**Calculated gap between filled and empty levels, distance to the site's neighbours and change in volume per atom of tin-doped crystals that contain germanium**

GFN1-xTB calculations in tblite 0.8.0 give the gap between filled and empty levels, distance to the site's neighbours and change in volume per atom shown below for 7 tin-doped crystals that contain germanium.

\begin{tabular}{lrrrrr}
\hline
crystal & crystal structure & defect & gap between filled and empty levels (eV) & mean distance to neighbours (Å) & change in volume (\%) \\
\hline
GeC7 & P-43m & Sn-doped, cell of 64 atoms & 4.293 & 1.916 & 0.6 \\
Ge & P6\_3/mmc & Sn-doped, cell of 32 atoms & 0.019 & 2.648 & 0.8 \\
Si5GeN8 & R-3m & Sn-doped, cell of 28 atoms & 1.902 & 2.097 & 1.6 \\
Si3Ge4 & R3m & Sn-doped, cell of 42 atoms & 0.251 & 2.645 & 0.5 \\
SiGe & zinc blende & Sn-doped, cell of 32 atoms & 0.245 & 2.626 & 0.9 \\
Si2Ge & Cm & Sn-doped, cell of 24 atoms & 0.183 & 2.622 & 1.5 \\
SiGe2 & C2/m & Sn-doped, cell of 24 atoms & 0.083 & 2.637 & 1.0 \\
\hline
\end{tabular}

Where the distance to the site's neighbours is larger, the gap between filled and empty levels is usually smaller. Compared with Sn-doped Si2Ge, Sn-doped Si3Ge4 has a larger distance to the site's neighbours (2.645 Å, 2.622 Å) and still a larger gap between filled and empty levels (0.251 eV, 0.183 eV). Sn-doped GeC7 shows the largest gap between filled and empty levels here (4.293 eV), while Sn-doped Ge shows the smallest (0.019 eV).